# A table of crystals of three elements and their minimum direct gap, density and formation energy

We calculated the minimum direct gap, density and formation energy of 14 crystals of three elements. The method was PBEsol, and the program was the unnamed code. The results fill the table below.

\begin{tabular}{lrrrr}
\hline
crystal & structure & minimum direct gap (eV) & density (g/cm³) & formation energy (eV/atom) \\
\hline
Th2CeO6 & Immm & 2.0 & 9.282 & -3.808 \\
Sc2GaN3 & P3m1 & 0.8 & 4.484 & -1.337 \\
HfTiO4 & P2\_1/c & 2.2 & 7.066 & -3.292 \\
Cd3Te2Se & I-4m2 & 0.5 & 5.796 & -0.433 \\
LiTaS3 & R3c & 0.6 & 5.100 & -1.014 \\
CaLiBi & P4/nmm & 0.7 & 5.497 & -0.829 \\
SrSnS3 & Pnma & 1.0 & 4.537 & -1.180 \\
Ba3In2O6 & I4/mmm & 1.5 & 6.527 & -2.230 \\
Ge5SnTe6 & Pm & 0.3 & 6.358 & -0.120 \\
TiCdN2 & P3m1 & 0.7 & 6.583 & -0.654 \\
BaHgO2 & R-3m & 2.7 & 6.602 & -1.685 \\
Mg2Zn3O5 & R3m & 1.2 & 4.556 & -1.931 \\
SnSiO4 & P-42\_1m & 2.0 & 5.901 & -2.155 \\
In3BN4 & Pm & 0.2 & 6.682 & 0.015 \\
\hline
\end{tabular}

The minimum direct gap ranges from 0.2 eV for In3BN4 up to 2.7 eV for BaHgO2. Sort the crystals by minimum direct gap, and the formation energy mostly falls as you go. The tendency does not hold for BaHgO2 and Ba3In2O6. With 2.7 eV against 1.5 eV, BaHgO2 has the larger minimum direct gap, but with -1.685 eV/atom against -2.230 eV/atom, its formation energy is higher. The 6 crystals that contain oxygen have a mean minimum direct gap of 1.9 eV. The others average 0.6 eV.